**Data on crystals of 5 elements: band gap, volume per atom and density**

Listed here are 9 crystals of 5 elements with their band gap, volume per atom and density. All values were calculated with WC in SIESTA 5.4.2.

```
crystal                 band gap (eV)  volume per atom (Å³)  density (g/cm³)
Ga5InSb3AsP2 (Cm)               0.000                 25.94             5.15
TaNb3Ge4Bi2Sb2 (I4mm)           0.000                 19.75             9.89
Ga4Ag2As2Se3S (C2)              0.000                 23.80             5.31
Ba4ZrHf2TiO12 (P4/mmm)          2.330                 14.03             7.32
Li3AlGa2S5O (Cm)                1.502                 15.13             3.32
HfTiSiGeO8 (I-4m2)              2.821                 10.66             5.91
AlGa2SbAs2N2 (P3m1)             0.000                 17.35             5.57
BaLiAgGeSe4 (I-4)               0.627                 25.79             5.16
ZnCu2GeSe2S2 (Pmn2_1)           0.263                 20.34             4.97
```

For volume per atom, the extremes are Ga5InSb3AsP2 with 25.94 Å³ and HfTiSiGeO8 with 10.66 Å³. Across the table, volume per atom and band gap tend to move in opposite directions: where the volume per atom is larger, the band gap is mostly smaller. This does not hold for BaLiAgGeSe4 and AlGa2SbAs2N2. The volume per atom of BaLiAgGeSe4 is larger (25.79 Å³ against 17.35 Å³), while its band gap is larger (0.627 eV against 0.000 eV).